## Surface energy and work function computed for films that contain carbon

The table below lists the surface energy and work function of 10 films that contain carbon, calculated with PBEsol in Quantum ESPRESSO 7.5.

```
crystal,crystal structure,film,surface energy (J/m²),work function (eV)
Si4Ge2SnC3(11-20),P3m1,6.9 Å,0.792,4.34
SnC(001),rock salt,11.9 Å,0.810,4.25
Si3GeC2(100),I-4m2,6.5 Å,1.372,4.52
Si5C(100),Imm2,7.1 Å,1.412,4.95
VC(001),rock salt,6.2 Å,1.543,4.13
TiTaNbC3(010),Imm2,6.6 Å,1.763,3.59
Hf4NbC5(110),I4/mmm,9.1 Å,1.870,3.87
Zr3C2(0001),R-3c,5.4 Å,2.557,4.20
ZrHf2CN(11-20),R3m,4.9 Å,2.816,3.50
TaNb2C3(10-10),P-3m1,10.9 Å,3.533,4.11
```

As a rule, though not without exception, a crystal with a higher surface energy has a smaller work function. The trend does not hold for every pair. Si5C(100) has the higher surface energy (1.412 J/m² against 0.792 J/m²), yet its work function is larger than that of Si4Ge2SnC3(11-20) (4.95 eV against 4.34 eV). Reading down the surface energy column, the highest value is that of TaNb2C3(10-10), 3.533 J/m², and the lowest value is that of Si4Ge2SnC3(11-20), 0.792 J/m².